**Crystals that contain niobium: calculated refractive index at 589 nm with excitons and exciton binding energy**

This table gives the refractive index at 589 nm with excitons and exciton binding energy of 10 crystals that contain niobium, as obtained from HSE06+BSE calculations carried out in VASP. Before these calculations, the structures were relaxed with a different method, r2SCAN. No calculation is needed for the mean atomic mass, which follows from the formula.

\begin{tabular}{lrrr}
\hline
crystal & mean atomic mass (u) & refractive index at 589 nm, with excitons & binding energy of the lowest direct exciton (eV) \\
\hline
Ba2NbAlO6 (Fm-3m) & 49.05 & 2.3 & 0.79 \\
Sr2NbInO6 (Fm-3m) & 47.90 & 2.2 & 1.02 \\
BaSrNbAlO6 (F-43m) & 44.08 & 2.2 & 0.77 \\
YNbO4 (C2/m) & 40.97 & 2.1 & 1.14 \\
Sr2ScNbO6 (Fm-3m) & 40.91 & 2.3 & 0.52 \\
Sr2NbAlO6 (Fm-3m) & 39.11 & 2.2 & 0.76 \\
Nb2O5 (Pmmn) & 37.97 & 2.3 & 0.96 \\
NbGaO4 (P2/c) & 37.77 & 2.4 & 0.48 \\
KNbO3 (R3m) & 36.00 & 2.3 & 0.55 \\
NaNbO3 (R3c) & 32.78 & 2.3 & 0.71 \\
\hline
\end{tabular}

- Looking down the table, one sees that the exciton binding energy mostly runs opposite to the refractive index at 589 nm with excitons: crystals with a higher refractive index at 589 nm with excitons usually have a smaller exciton binding energy.
- The trend does not hold for Nb2O5 and Sr2NbAlO6. Although Nb2O5 has the higher refractive index at 589 nm with excitons of the two (2.3 against 2.2), its exciton binding energy is larger than that of Sr2NbAlO6 (0.96 eV against 0.76 eV).
- The exciton binding energy is largest for YNbO4 (1.14 eV) and smallest for NbGaO4 (0.48 eV).